### Table of bulk modulus and volume per atom for crystals with the rock-salt structure

The table lists the bulk modulus and volume per atom of 8 crystals with the rock-salt structure, calculated with r2SCAN in the unnamed code. The mean atomic mass is not a calculated result but follows directly from the chemical formula.

\begin{tabular}{lrrr}
\hline
crystal & bulk modulus (GPa) & volume per atom (Å³) & mean atomic mass (u) \\
\hline
InTe & 46.18 & 30.202 & 121 \\
ScAs & 92.11 & 20.508 & 60 \\
GeSe & 62.54 & 22.178 & 76 \\
ZrS & 140.72 & 17.823 & 62 \\
LuSe & 93.23 & 22.017 & 127 \\
GeS & 68.03 & 19.625 & 52 \\
GaTe & 53.96 & 25.157 & 99 \\
GeTe & 52.41 & 26.656 & 100 \\
\hline
\end{tabular}

In general, a larger volume per atom goes with a lower bulk modulus in this table, although the relation does not hold for every pair. One deviation is found for LuSe and GeS. The volume per atom is 22.017 Å³ for LuSe and 19.625 Å³ for GeS, while the bulk modulus is 93.23 GPa and 68.03 GPa, so the bulk modulus of LuSe is higher despite its larger volume per atom. Of all entries, ZrS has the highest bulk modulus, at 140.72 GPa, and InTe the lowest, at 46.18 GPa.